## Calculated band gaps of crystals that contain lutetium

For 9 crystals that contain lutetium, the table gives band gaps as calculated with r2SCAN in GPAW. The mean atomic mass is not a result of the calculations but follows directly from the formula.

```
crystal,mean atomic mass (u),band gap (eV)
LuInO3 (R-3),68,3.27
Lu4Cu4Se7S (Imm2),96,1.51
LuTaO4 (Cmmm),70,3.22
CsLuCdTe3 (Cmcm),134,1.91
LaLuSc2O6 (P4/mmm),50,3.23
SrLuCuS3 (Cmcm),70,1.58
LuTaN2 (P6_3/mmc),96,0.00
LuAgSi (P-62m),104,0.00
LuN (rock salt),94,0.24
```

As a rule, a larger band gap goes with a lower mean atomic mass in this table. Against the trend, the mean atomic mass of CsLuCdTe3 (134 u) is higher than that of LuN (94 u), even though the band gap of CsLuCdTe3 is larger, 1.91 eV against 0.24 eV. For the 3 crystals that contain oxygen, the mean band gap comes to 3.24 eV. The other crystals give a mean of 0.87 eV.